Crystals of two elements, calculated density of states near the Fermi level and density

Below are density of states near the Fermi level and density of 9 crystals of two elements. All values were calculated with PBE in VASP. Compared with measurement, PBE usually gives slightly larger volumes and so slightly lower densities.

\begin{tabular}{lrr}
\hline
crystal & DOS within 0.2 eV of the Fermi level (states/eV per atom) & density (g/cm³) \\
\hline
PtSn (NiAs type) & 0.392 & 12.468 \\
AuSn3 (Fm-3m) & 0.470 & 9.148 \\
Zr3Au (Pm-3n) & 1.092 & 9.280 \\
Ti3Ru2 (I4/mmm) & 0.512 & 7.663 \\
Si3C (R-3m) & 0.204 & 2.689 \\
Ir2B3 (C2/m) & 0.314 & 13.562 \\
Ge5Sn3 (Cm) & 0.176 & 5.235 \\
Mn3Ga (I4/mmm) & 0.788 & 7.707 \\
IrSn4 (Ccce) & 0.405 & 9.276 \\
\hline
\end{tabular}

Ir2B3 has the highest density at 13.562 g/cm³. Si3C has the lowest density at 2.689 g/cm³. In this set, density does not follow density of states near the Fermi level in any clear way.